Comparison of elastic constant C13, elastic constant C12, volume per atom and elastic constant C11 across crystals of space group P-4m2 that contain sulfur

The following values of elastic constant C13, elastic constant C12, volume per atom and elastic constant C11 were computed for 6 crystals of space group P-4m2 that contain sulfur. All calculations were performed with PBE in the unnamed code.

| crystal | C13 (GPa) | C12 (GPa) | volume per atom (Å³) | C11 (GPa) |
|---|---|---|---|---|
| MgHgS2 | 45.6 | 31.4 | 24.9 | 83.84 |
| MnHgS2 | 49.1 | 36.1 | 24.2 | 83.07 |
| CdHgS2 | 45.6 | 30.1 | 26.4 | 80.06 |
| ZnHgTeS | 38.7 | 23.7 | 27.9 | 76.66 |
| CuHgTeS | 47.2 | 37.0 | 25.8 | 67.17 |
| CdHgTeS | 35.7 | 23.3 | 31.2 | 66.40 |

The highest elastic constant C12 in the table is found for CuHgTeS, at 37.0 GPa, and the lowest elastic constant C12 for CdHgTeS, at 23.3 GPa. Crystals with a higher elastic constant C12 are generally found to have a higher elastic constant C13 as well, although the trend is not followed in every case. Exceptions do occur. For CuHgTeS, an elastic constant C12 of 37.0 GPa is found together with an elastic constant C13 of 47.2 GPa, and for MnHgS2, an elastic constant C12 of 36.1 GPa together with an elastic constant C13 of 49.1 GPa. Thus CuHgTeS has the higher elastic constant C12, but its elastic constant C13 is lower.